## Comparing layer spacing and energy above the bulk across sheets that contain oxygen

The table gives calculated values for 19 sheets that contain oxygen. It shows the layer spacing and energy above the bulk. We used PET-MAD-S 1.6+D3(BJ) in UPET for all of them.

| crystal | form | layer spacing (Å) | energy above the bulk (J/m²) |
|---|---|---|---|
| WMoO4 | 2 layers | 5.2537 | 0.445 |
| ScHO2 | 3 layers | 6.3820 | 0.943 |
| Bi2BrClO2 | 2 layers | 7.8386 | 0.397 |
| MgCdH4O4 | 2 layers | 4.6333 | 0.593 |
| PtO2 | 4 layers | 4.0870 | 0.449 |
| ZrP2H2O6 | 2 layers | 5.4339 | 0.301 |
| Tl2O | 2 layers | 6.4410 | 0.354 |
| GaInO2 | 2 layers | 6.4818 | 0.615 |
| SnO2 | 5 layers | 4.4451 | 0.357 |
| V2MoSiO10 | 2 layers | 4.4883 | 0.597 |
| SnPbO2 | 2 layers | 4.9225 | 0.404 |
| Bi2S2O | 2 layers | 13.8873 | 0.591 |
| MgH2O2 | 2 layers | 4.6319 | 0.624 |
| ZnH2O2 | 3 layers | 4.5677 | 0.622 |
| AgBiCl2O | 2 layers | 6.4149 | 0.916 |
| SnO | 2 layers | 5.7796 | 0.334 |
| CdPb3O4 | 2 layers | 8.9203 | 0.443 |
| CaCl2O4 | 2 layers | 6.1742 | 0.401 |
| V2O5 | 2 layers | 7.0704 | 0.354 |

The energy above the bulk is highest for ScHO2, at 0.943 J/m². It is lowest for ZrP2H2O6, at 0.301 J/m². The layer spacing does not tell us much about the energy above the bulk in this table. There is no clear pattern. The mean energy above the bulk is 0.365 J/m² for the 3 crystals that contain tin. It is 0.540 J/m² for the other crystals.